Mean nearest-neighbour distance, bulk modulus and elastic constant C44 in a set of crystals of space group F-43m that contain molybdenum

Listed below are 10 crystals of space group F-43m that contain molybdenum together with their mean nearest-neighbour distance, bulk modulus and elastic constant C44, as obtained from calculations with MACE-MPA-0 in MACE.

\begin{tabular}{lrrr}
\hline
crystal & mean nearest-neighbour distance (Å) & bulk modulus (GPa) & C44 (GPa) \\
\hline
TaIrWMo & 2.752 & 276.94 & 91.8 \\
NbNiWMo & 2.702 & 233.10 & 83.7 \\
TaNiWMo & 2.701 & 253.10 & 78.0 \\
AlNiWMo & 2.634 & 199.93 & 57.9 \\
AlCoMo2 & 2.626 & 227.22 & 75.8 \\
InMo4Se8 & 2.518 & 74.60 & 35.9 \\
NbCo4Mo & 2.489 & 211.85 & 69.5 \\
TiCo4Mo & 2.486 & 174.72 & 69.2 \\
AlMo4Se8 & 2.461 & 82.63 & 39.4 \\
InMo4S8 & 2.391 & 95.22 & 49.0 \\
\hline
\end{tabular}

Among the entries, TaIrWMo has the highest bulk modulus, at 276.94 GPa, and InMo4Se8 has the lowest bulk modulus, at 74.60 GPa. Crystals with a higher elastic constant C44 tend to have a higher bulk modulus as well, although the relation is not strict.

A counterexample is provided by NbNiWMo and TaNiWMo. The former has the higher elastic constant C44, 83.7 GPa as opposed to 78.0 GPa, but the lower bulk modulus, 233.10 GPa as opposed to 253.10 GPa. The 4 crystals that contain tungsten have a mean bulk modulus of 240.77 GPa, compared with 144.37 GPa for the remaining ones.